## Calculated density of states near the Fermi level, Debye temperature and Young's modulus for crystals of two elements

For 9 crystals of two elements, the density of states near the Fermi level, Debye temperature and Young's modulus were computed at the r2SCAN level with VASP. The values are given in the table.

```
crystal	structure	DOS within 0.2 eV of the Fermi level (states/eV per atom)	elastic Debye temperature (K)	Young's modulus (GPa)
Si3C	Cmcm	0.08	808.33	237
TaP	WC type	0.14	453.35	328
Si2C	P3m1	0.16	792.99	231
Al2Cu	antifluorite	0.27	517.79	159
PdSi	CsCl type	0.31	249.73	72
MgGa3	Cu3Au type	0.33	206.69	39
PtGe2	Pnnm	0.35	302.62	156
YHg	R-3m	0.72	186.00	65
LaTe	CsCl type	0.99	208.56	72
```

- Among these crystals, the Young's modulus was highest for TaP, with 328 GPa, and lowest for MgGa3, with 39 GPa.
- The Debye temperature tended to rise with the Young's modulus.
- Against this tendency, the Young's modulus of TaP (328 GPa) exceeded that of Si2C (231 GPa), while the Debye temperature of TaP, at 453.35 K, was lower than that of Si2C, at 792.99 K.